## Summary of formation energy and Fermi velocity in crystals that contain silver

For 10 crystals that contain silver, we calculated the formation energy and Fermi velocity with PBEsol, using VASP, and collect the results here.

| crystal | formation energy (eV/atom) | mean Fermi velocity (×10⁵ m/s) |
|---|---|---|
| YAgTeO (P3m1) | -1.40 | 3.1 |
| NbAg (CsCl type) | 0.52 | 3.6 |
| CoCuAgSn (Pmmm) | 0.11 | 3.7 |
| NiAg2 (Immm) | 0.21 | 4.7 |
| AlAgTeS (R3m) | -0.37 | 5.5 |
| CuAgAuBi (P3m1) | 0.27 | 7.7 |
| InAg2Sb (P4/mmm) | 0.07 | 9.5 |
| Ag3Sb (P-6m2) | 0.14 | 9.8 |
| Cu2Ag (Immm) | 0.09 | 10.7 |
| Cu2AgAu (P3m1) | 0.07 | 10.8 |

For these crystals, knowing the formation energy says little about the Fermi velocity. The highest Fermi velocity in the table belongs to Cu2AgAu (10.8 ×10⁵ m/s), the lowest to YAgTeO (3.1 ×10⁵ m/s).